Crystals that contain silicon: density of states near the Fermi level and electron–phonon coupling constant

The density of states near the Fermi level and electron–phonon coupling constant given here for 9 crystals that contain silicon were calculated, with PBEsol as the method and the unnamed code as the code.

| crystal | DOS within 0.2 eV of the Fermi level (states/eV per atom) | electron–phonon coupling λ |
|---|---|---|
| Mo2Si (P-62m) | 0.60 | 0.582 |
| Ti3WSi4 (Pmm2) | 0.50 | 0.420 |
| Pd6SiGe2 (P-62m) | 0.23 | 0.291 |
| Ti6SiGe2 (P-62m) | 0.55 | 0.169 |
| Ti2Si (P-62m) | 0.57 | 0.171 |
| ZrNi2Si2 (I4/mmm) | 0.59 | 0.280 |
| Ni6SiGe2 (P-62m) | 0.32 | 0.230 |
| Zr2Si (P-62m) | 0.79 | 0.322 |
| TiTaV2Si4 (Pmm2) | 0.51 | 0.394 |

The highest density of states near the Fermi level belongs to Zr2Si, at 0.79 states/eV per atom. The lowest belongs to Pd6SiGe2, at 0.23 states/eV per atom. In this table, the electron–phonon coupling constant and the density of states near the Fermi level show no clear relation. If we take only the 3 crystals that contain germanium, the mean density of states near the Fermi level is 0.37 states/eV per atom, compared with 0.59 states/eV per atom for the remaining ones.